**Results for crystals that contain cadmium: mean nearest-neighbour distance and formation energy**

The table below lists the mean nearest-neighbour distance and formation energy of 10 crystals that contain cadmium, which I calculated with MACE-MPA-0 in MACE 0.3.16. These calculations do not show whether all of these crystals can be made. Some of them exist only on paper.

```
crystal            mean nearest-neighbour distance (Å)  formation energy (eV/atom)
Cd2B2O5 (P-1)                                    1.569                       −2.01
MnCdAsI (P3m1)                                   2.809                       −0.12
ZrHfCd2O6 (R3)                                   2.128                       −2.59
YCd4SbO4 (P4/mmm)                                2.372                       −1.33
GaCd2AgO4 (P2/m)                                 2.158                       −1.08
CdSb2O6 (P-31m)                                  2.056                       −1.56
Cd2CuO3 (Immm)                                   2.066                       −0.92
MnCdS2 (P3m1)                                    2.489                       −0.59
Li2CdGe2Sn (R3m)                                 2.682                       −0.19
CdPbH4 (P4/mmm)                                  2.284                        0.42
```

I obtain the highest formation energy for CdPbH4, with 0.42 eV/atom, and the lowest for ZrHfCd2O6, with −2.59 eV/atom. There is a general tendency for the mean nearest-neighbour distance to be larger when the formation energy is higher.

The tendency does not hold for CdSb2O6 and ZrHfCd2O6. The formation energy of CdSb2O6 is higher (−1.56 eV/atom, against −2.59 eV/atom for ZrHfCd2O6). Its mean nearest-neighbour distance is smaller (2.056 Å, against 2.128 Å). The comparison of Cd2CuO3 with YCd4SbO4 gives another exception. The formation energy of Cd2CuO3, −0.92 eV/atom, is higher than the −1.33 eV/atom of YCd4SbO4, whereas the mean nearest-neighbour distance of Cd2CuO3, 2.066 Å, is smaller than the 2.372 Å of YCd4SbO4. The 6 crystals that contain oxygen have a mean formation energy of −1.58 eV/atom, compared with −0.12 eV/atom for the others.